For this table we calculated the maximum shift of a host atom and maximum atomic spin moment of 9 point defects in crystals that contain oxygen, using LDA as implemented in VASP.

```
crystal     crystal structure                                      defect  max. shift of a host atom (Å)  max. spin moment of an atom (μB)
Al2CoO4                spinel                 O vacancy, cell of 27 atoms                            0.3                               2.4
WO3                 ReO3 type                 W vacancy, cell of 31 atoms                            0.0                               0.7
GeSnO4                   Cmmm                Sn vacancy, cell of 23 atoms                            0.2                               0.6
LiAsO3                    R-3                As vacancy, cell of 39 atoms                            0.4                               0.5
Mg2AlGa3O8               Imm2  Ga vacancy (4-fold site), cell of 27 atoms                            0.2                               0.5
YClO                   P4/nmm                 Y vacancy, cell of 23 atoms                            0.2                               0.4
CdCu2O4              I4_1/amd                Cd vacancy, cell of 27 atoms                            0.1                               0.2
Mg2TiGeO6                  R3  Mg vacancy (site 1 of 2), cell of 39 atoms                            0.1                               0.2
MgTiBi2O6                  R3  Bi vacancy (site 2 of 2), cell of 29 atoms                            0.5                               0.2
```

In this table, maximum atomic spin moment and maximum shift of a host atom do not appear to be related in any clear way.